Computed values: density and mean nearest-neighbour distance of crystals of two elements

In this example, CP2K and PBE+D3 were used to calculate the density and mean nearest-neighbour distance for 18 crystals of two elements, and the results are collected in the table below. The mean atomic mass in the table is not a calculated result. It follows directly from the chemical formula.

| crystal | structure | density (g/cm³) | mean nearest-neighbour distance (Å) | mean atomic mass (u) |
|---|---|---|---|---|
| LiCl | rock salt | 2.13 | 2.55 | 21 |
| MgS | rock salt | 2.67 | 2.60 | 28 |
| NaF | rock salt | 2.75 | 2.33 | 21 |
| SiSe2 | C2 | 3.32 | 2.31 | 62 |
| SiO2 | fluorite | 4.17 | 1.98 | 20 |
| Al2Se3 | C2/m | 4.31 | 2.43 | 58 |
| CaCd | CsCl type | 4.60 | 3.29 | 76 |
| InP | wurtzite | 4.64 | 2.57 | 73 |
| SrCd | CsCl type | 5.00 | 3.51 | 100 |
| CdAs2 | I4_122 | 5.71 | 2.56 | 87 |
| Sb2Se3 | Pnnm | 5.81 | 2.71 | 96 |
| AgF | rock salt | 6.72 | 2.50 | 63 |
| CdSe | rock salt | 6.90 | 2.84 | 96 |
| In2O3 | R-3c | 6.95 | 2.16 | 56 |
| AlCu3 | Cu3Au type | 7.53 | 2.57 | 54 |
| HgTe | P6_3mc | 7.62 | 2.85 | 164 |
| LuN | rock salt | 11.92 | 2.36 | 94 |
| Au5Bi | R32 | 16.86 | 2.85 | 199 |

Among these crystals, SrCd has the largest mean nearest-neighbour distance (3.51 Å). The smallest value, 1.98 Å, is found for SiO2. Next, compare mean atomic mass and mean nearest-neighbour distance. In this table, a higher mean atomic mass usually goes along with a larger mean nearest-neighbour distance. Looking closely, LuN and MgS do not fit the pattern. The mean atomic mass is 94 u for LuN and 28 u for MgS, while the mean nearest-neighbour distance is 2.36 Å for LuN and 2.60 Å for MgS, so the mean nearest-neighbour distance of LuN is smaller.